### Calculated mean nearest-neighbour distance, maximum zone-centre phonon frequency without LO shift and density for crystals that contain arsenic

For 14 crystals that contain arsenic we calculated the mean nearest-neighbour distance, maximum zone-centre phonon frequency without LO shift and density with GFN1-xTB, using tblite 0.8.0, and the results are collected in the table below.

| crystal | mean nearest-neighbour distance (Å) | max. phonon at Γ, no LO shift (cm⁻¹) | density (g/cm³) |
|---|---|---|---|
| GaAs (zinc blende) | 2.5007 | 213.1 | 5.0 |
| In4SbAs3 (P-43m) | 2.6667 | 218.9 | 5.6 |
| Ga5SbAs6 (Pmm2) | 2.4966 | 241.3 | 5.1 |
| Ga5InAs6 (P3m1) | 2.4894 | 256.6 | 5.2 |
| In3As2P (Imm2) | 2.5964 | 326.3 | 5.3 |
| AlGa7As8 (P-4m2) | 2.4860 | 334.5 | 4.9 |
| In2AsP (I-42d) | 2.5932 | 335.9 | 5.1 |
| Al2GaIn3As6 (P3m1) | 2.4968 | 346.4 | 5.1 |
| In8As5P3 (R3m) | 2.6018 | 347.6 | 5.2 |
| Ga5SbAs2P4 (Cm) | 2.4348 | 355.8 | 4.4 |
| Al2GaAs2P (Imm2) | 2.3947 | 399.3 | 3.8 |
| Al2AsP (I-42d) | 2.3891 | 402.4 | 3.1 |
| Al4AsP3 (R3m) | 2.3904 | 423.1 | 2.7 |
| AlB3As2P2 (R3m) | 2.0567 | 730.5 | 3.9 |

The maximum zone-centre phonon frequency without LO shift tends to run against the density, being lower for most crystals whose density is higher. In8As5P3 and GaAs go against this tendency: with a density of 5.2 g/cm³, In8As5P3 exceeds GaAs (5.0 g/cm³) in this respect, yet its maximum zone-centre phonon frequency without LO shift, 347.6 cm⁻¹, is higher than that of GaAs, 213.1 cm⁻¹. The 6 crystals that contain aluminium have a mean maximum zone-centre phonon frequency without LO shift of 439.4 cm⁻¹, compared with 286.9 cm⁻¹ for the others. AlB3As2P2 stands out with the highest maximum zone-centre phonon frequency without LO shift, 730.5 cm⁻¹, whereas the lowest value, 213.1 cm⁻¹, is found for GaAs.